### Crystals of space group Cm: calculated mean nearest-neighbour distance and density

The table below lists the mean nearest-neighbour distance and density of 12 crystals of space group Cm, as calculated with PBEsol in VASP. Unlike the other columns, the mean atomic mass comes from the formula of each crystal rather than from the calculations.

| crystal | mean nearest-neighbour distance (Å) | density (g/cm³) | mean atomic mass (u) |
|---|---|---|---|
| GaAlN2 | 1.9080 | 4.7 | 31.18 |
| NaLiGe4N6 | 1.8844 | 4.8 | 33.71 |
| LaTi2SbO6 | 1.9970 | 6.1 | 45.24 |
| Mg3Zn6Cd3Se4S8 | 2.3897 | 4.2 | 57.28 |
| In4N3Cl3 | 2.2142 | 4.9 | 60.77 |
| Zn6TeSe3S2 | 2.3883 | 5.1 | 68.41 |
| Ga3Sb3As4P2 | 2.4850 | 5.5 | 78.01 |
| Cd5HgS6 | 2.5272 | 5.3 | 79.58 |
| In4Sb2AsP | 2.6457 | 5.5 | 101.09 |
| Ga5BiSb4 | 2.6522 | 5.9 | 104.46 |
| GaIn4Sb4As | 2.6832 | 5.7 | 109.10 |
| Al2GaCd3Bi3Te3 | 2.7213 | 6.2 | 122.55 |

Comparing the columns shows that a higher density mostly accompanies a higher mean atomic mass, even if the pattern has exceptions. Not every pair fits the tendency. The mean atomic mass of Cd5HgS6 (79.58 u) is higher than that of LaTi2SbO6 (45.24 u), but the density of Cd5HgS6, 5.3 g/cm³, is lower than the 6.1 g/cm³ found for LaTi2SbO6. Although its atoms are heavier, Cd5HgS6 is the less dense of the two because they take up more room, with a volume per atom of 24.9 Å³ against 12.3 Å³ for LaTi2SbO6. Since density is the mean atomic mass divided by the volume per atom, the larger volume accounts for the difference. If the crystals that contain antimony are taken separately, their 5 values of density average 5.7 g/cm³, whereas the others average 5.0 g/cm³. Among all entries, Al2GaCd3Bi3Te3 shows the highest density and Mg3Zn6Cd3Se4S8 the lowest density, with values of 6.2 g/cm³ and 4.2 g/cm³ respectively.